Table: ionisation energy and band gap of films that contain magnesium

Below are 8 films that contain magnesium. Their ionisation energy and band gap come from calculations with PBE, run in SIESTA. Before these calculations, each structure had been relaxed with PBEsol.

```json
[
  {"crystal": "MgZn4O5(100)", "crystal structure": "I-4", "film": "3.6 Å", "ionisation energy (eV)": 6.2, "band gap (eV)": 1.54},
  {"crystal": "Mg2Zn2CdS5(11-20)", "crystal structure": "R3m", "film": "3.9 Å", "ionisation energy (eV)": 6.0, "band gap (eV)": 2.82},
  {"crystal": "MgGaInO4(11-20)", "crystal structure": "R3m", "film": "8.4 Å", "ionisation energy (eV)": 5.8, "band gap (eV)": 1.83},
  {"crystal": "MgTi2SnO6(0001)", "crystal structure": "–", "film": "9 Å, Sn at the surface", "ionisation energy (eV)": 5.6, "band gap (eV)": 2.88},
  {"crystal": "MgHgO2(11-20)", "crystal structure": "P3m1", "film": "8.4 Å", "ionisation energy (eV)": 5.5, "band gap (eV)": 1.04},
  {"crystal": "Mg2ZnCdO4(110)", "crystal structure": "P4mm", "film": "11.0 Å", "ionisation energy (eV)": 4.5, "band gap (eV)": 1.18},
  {"crystal": "Mg2ZnSnO4(110)", "crystal structure": "I4mm", "film": "6.5 Å", "ionisation energy (eV)": 4.2, "band gap (eV)": 1.90},
  {"crystal": "CaMgO2(10-10)", "crystal structure": "R-3m", "film": "5.5 Å", "ionisation energy (eV)": 4.1, "band gap (eV)": 2.40}
]
```

The band gap does not follow the ionisation energy in any obvious way. Neither one rises or falls with the other across the table. The band gap is largest for MgTi2SnO6(0001) (2.88 eV) and smallest for MgHgO2(11-20) (1.04 eV).